This table covers 13 films that contain aluminium. The columns give band gap and ionisation energy, calculated with LDA using CP2K. All structures come from an earlier relaxation with r2SCAN.

| crystal | crystal structure | film | band gap (eV) | ionisation energy (eV) |
|---|---|---|---|---|
| Cs3AlF6(110) | Fm-3m | 9.8 Å | 4.77 | 6.7 |
| AlN(110) | zinc blende | 13.9 Å | 2.65 | 5.8 |
| AlGa3P2N2(010) | Cm | 3.5 Å | 2.45 | 6.0 |
| AlBN2(11-20) | P3m1 | 4.3 Å | 1.83 | 5.2 |
| Al2Ga3As5(100) | I-4m2 | 4.0 Å | 1.70 | 5.5 |
| AlGaInAs3(10-10) | P6_3mc | 3.5 Å | 1.52 | 5.3 |
| ScAlN2(110) | P4/mmm | 6.4 Å | 1.26 | 3.9 |
| Al2GaInSb4(010) | Cm | 4.4 Å | 1.21 | 5.2 |
| Al2AsN(010) | Cm | 5.4 Å | 1.12 | 4.9 |
| GaAlAs2(100) | Pmn2_1 | 12.2 Å | 0.98 | 5.2 |
| Al3Ga2Sb5(11-20) | R3m | 8.7 Å | 0.72 | 4.9 |
| AlGa2In2P5(11-20) | R3m | 6.0 Å | 0.55 | 5.6 |
| Al2Ga3InSb6(010) | Cm | 19.7 Å | 0.42 | 4.7 |

Cs3AlF6(110) has the highest ionisation energy in the table, at 6.7 eV. ScAlN2(110) has the lowest, at 3.9 eV. Where the ionisation energy is higher, the band gap is usually larger too. AlGa2In2P5(11-20) and ScAlN2(110) go against the tendency. The ionisation energy is higher for AlGa2In2P5(11-20), at 5.6 eV against 3.9 eV. Its band gap is still smaller, at 0.55 eV against 1.26 eV.